Crystals of space group F-43m and their density, elastic constant C11, entropy at 298 K and longitudinal speed of sound

Here we look at 10 crystals of space group F-43m. For each one, PET-OMAD-S calculations in UPET 0.3.1 gave the density, elastic constant C11, entropy at 298 K and longitudinal speed of sound shown in the table.

| crystal | density (g/cm³) | C11 (GPa) | entropy at 298 K (J/(K·mol of atoms)) | longitudinal speed of sound (km/s) |
|---|---|---|---|---|
| Li2AlAg | 4.1 | 67 | 27.2 | 4.644 |
| Li2ZnGe | 4.5 | 72 | 28.6 | 4.583 |
| ReTeS | 9.1 | 126 | 30.8 | 3.909 |
| TaRuWMo | 15.1 | 387 | 34.2 | 5.160 |
| Na2CdPb | 6.1 | 31 | 47.8 | 2.552 |
| Li2AlPd | 4.5 | 92 | 24.9 | 5.000 |
| TiAlIrRu | 11.1 | 388 | 25.8 | 5.901 |
| Be5Pd | 4.8 | 312 | 14.1 | 8.014 |
| Li2CuGe | 4.9 | 89 | 26.3 | 4.913 |
| Be5Co | 3.6 | 285 | 12.9 | 9.091 |

There is a clear tendency in the table. Crystals whose entropy at 298 K is higher usually have a longitudinal speed of sound that is lower. Not every pair follows this. For TaRuWMo and Li2AlAg the entropy at 298 K is 34.2 J/(K·mol of atoms) and 27.2 J/(K·mol of atoms), and the longitudinal speed of sound is 5.160 km/s and 4.644 km/s, so TaRuWMo has the higher entropy at 298 K but the higher longitudinal speed of sound. The highest entropy at 298 K in the table belongs to Na2CdPb (47.8 J/(K·mol of atoms)), the lowest to Be5Co (12.9 J/(K·mol of atoms)).